**The c-axis lattice thermal conductivity at 300 K and effective electron mass of crystals of space group R3m that contain nitrogen**

Listed are 8 crystals of space group R3m that contain nitrogen with their c-axis lattice thermal conductivity at 300 K and effective electron mass, each calculated with PBEsol in VASP 6.6.1.

| crystal | c-axis lattice thermal conductivity at 300 K (W/(m K)) | electron mass (mₑ) |
|---|---|---|
| Al2GaInN4 | 26 | 0.183 |
| YSc3InN5 | 8 | 0.357 |
| ScAl2GaN4 | 7 | 0.526 |
| YScIn2N4 | 5 | 0.377 |
| AlGaB2N4 | 19 | 0.407 |
| ScAl2InN4 | 6 | 0.564 |
| Y2ScGaN4 | 2 | 0.289 |
| ScAlIn2N4 | 5 | 0.373 |

In this table, the effective electron mass and the c-axis lattice thermal conductivity at 300 K show no clear connection. The effective electron mass ranges from 0.183 mₑ for Al2GaInN4 to 0.564 mₑ for ScAl2InN4.